The work function and surface energy shown below were not measured but calculated, with r2SCAN in GPAW 26.7.0, for 17 films that contain tantalum.

```
crystal           crystal structure    film  work function (eV)  surface energy (J/m²)
TiTa2C3(001)                   Immm  14.0 Å               3.998                    3.8
TaW(100)                       Cmmm   8.0 Å               3.973                    3.6
TaWMo(010)                     Amm2   4.5 Å               4.600                    3.1
Ta3WN4(100)                    Imm2   7.3 Å               4.687                    2.9
TaNbP2(010)                    Imm2   8.4 Å               4.822                    2.9
TiTaAl2C4(010)                 C2/m   7.7 Å               4.792                    2.9
TaVRu2(110)                  P4/mmm  10.3 Å               4.677                    2.8
TaNi3(001)                     Pmmn  13.5 Å               4.460                    2.8
Ta6Nb(100)                     C2/m  15.4 Å               4.091                    2.7
TaB2(11-20)                  P6/mmm   7.7 Å               4.726                    2.3
TiTa2Si3Ge3(001)                 C2  20.0 Å               4.222                    2.3
TaAlCu2(110)                 P4/mmm   8.1 Å               4.409                    1.9
TiTaSi2(11-20)                 R-3m   7.1 Å               4.571                    1.9
HfTaNbC3(010)                  Imm2   4.5 Å               3.095                    1.9
ZrTa2C3(001)                 I4/mmm  20.3 Å               3.620                    1.8
TiTaSi2Ge2(110)                F222   6.3 Å               4.726                    1.7
TaNb3O8(010)                   Cmmm   3.5 Å               5.497                    1.3
```

If we compare the work function with the surface energy, no clear pattern appears in these data. Reading down the column, we find that the work function is largest for TaNb3O8(010), at 5.497 eV, and smallest for HfTaNbC3(010), at 3.095 eV.